We calculated the bulk modulus and minimum optical phonon frequency of 11 crystals that contain sulfur with SevenNet-l3i5+D3(BJ), using SevenNet 0.13.0, and collected the results in the table below.

| crystal | structure | bulk modulus (GPa) | min. optical phonon at Γ (cm⁻¹) |
|---|---|---|---|
| In2CS | R3m | 76.28 | 72.94 |
| HfSn3Se6S2 | P3m1 | 33.12 | 15.42 |
| GeSeS | P3m1 | 37.41 | 130.70 |
| In2SeS | P-6m2 | 34.02 | 18.98 |
| Hf2SnS6 | C2/m | 43.06 | 53.02 |
| In2Cu2Se3S | C2 | 64.64 | 47.92 |
| MoS2 | R3m | 66.55 | 249.00 |
| Ga2CS | R3m | 107.02 | 101.57 |
| Al2CS | R3m | 112.35 | 134.60 |
| WS2 | P6_3/mmc | 56.62 | 20.18 |
| Bi2TeSeS | R3m | 37.07 | 38.13 |

Crystals with a higher minimum optical phonon frequency mostly showed a higher bulk modulus as well. The tendency did not hold for GeSeS compared with In2Cu2Se3S: with a higher minimum optical phonon frequency (130.70 cm⁻¹ against 47.92 cm⁻¹), GeSeS had a lower bulk modulus, 37.41 GPa against 64.64 GPa.